Calculated maximum gap near the Fermi level and maximum atomic spin moment for a set of point defects in crystals that contain oxygen

This table gives calculated values of the maximum gap near the Fermi level and maximum atomic spin moment for 19 point defects in crystals that contain oxygen. The calculations used PBEsol and were carried out in Quantum ESPRESSO.

<table>
<tr><th>crystal</th><th>crystal structure</th><th>defect</th><th>max. gap near the Fermi level (eV)</th><th>max. spin moment of an atom (μB)</th></tr>
<tr><td>Al2O3</td><td>R-3c</td><td>Si-doped, cell of 40 atoms</td><td>4.6</td><td>0.184</td></tr>
<tr><td>Sc2AlGaO6</td><td>R3</td><td>Zr-doped, cell of 40 atoms</td><td>4.3</td><td>0.135</td></tr>
<tr><td>ScGaO3</td><td>R3c</td><td>Sc vacancy, cell of 39 atoms</td><td>3.5</td><td>0.420</td></tr>
<tr><td>Zn2Al3GaO8</td><td>R-3m</td><td>Zn vacancy, cell of 27 atoms</td><td>3.4</td><td>0.397</td></tr>
<tr><td>Al3GaO6</td><td>R3</td><td>N-doped, cell of 40 atoms</td><td>3.3</td><td>0.543</td></tr>
<tr><td>HfTiO4</td><td>Pmc2_1</td><td>Ti vacancy, cell of 23 atoms</td><td>2.9</td><td>0.697</td></tr>
<tr><td>La2TaNbO8</td><td>P2</td><td>La vacancy (site 2 of 2), cell of 23 atoms</td><td>2.5</td><td>0.439</td></tr>
<tr><td>LaAlO3</td><td>I4/mcm</td><td>Pb-doped, cell of 40 atoms</td><td>2.5</td><td>0.161</td></tr>
<tr><td>LiTaGeO5</td><td>C2/c</td><td>Bi-doped, cell of 32 atoms</td><td>2.4</td><td>0.200</td></tr>
<tr><td>SrHfO3</td><td>Pnma</td><td>4.17% P</td><td>2.2</td><td>0.366</td></tr>
<tr><td>MgO</td><td>rock salt</td><td>H interstitial, cell of 33 atoms</td><td>2.2</td><td>0.404</td></tr>
<tr><td>TiCd2SnO6</td><td>R3</td><td>Ga-doped, cell of 40 atoms</td><td>2.2</td><td>0.074</td></tr>
<tr><td>La2SO2</td><td>P-3m1</td><td>25% As, +3% biaxial strain in the (0001) plane</td><td>2.0</td><td>0.473</td></tr>
<tr><td>MgTiGeO5</td><td>Amm2</td><td>Au-doped, cell of 48 atoms</td><td>1.4</td><td>0.372</td></tr>
<tr><td>Zr3HfO8</td><td>P-4m2</td><td>12.5% N</td><td>1.3</td><td>0.615</td></tr>
<tr><td>Ga2O3</td><td>C2/m</td><td>16.7% N</td><td>1.0</td><td>0.588</td></tr>
<tr><td>CsCuO2</td><td>Cmcm</td><td>25% Zn</td><td>0.9</td><td>0.200</td></tr>
<tr><td>MgZn2CdO4</td><td>Cm</td><td>Zn vacancy (site 1 of 2), cell of 31 atoms</td><td>0.9</td><td>0.284</td></tr>
<tr><td>In2CdO4</td><td>spinel</td><td>In vacancy, cell of 27 atoms</td><td>0.8</td><td>0.424</td></tr>
</table>

Within this table, the maximum atomic spin moment and the maximum gap near the Fermi level show no clear relation to each other.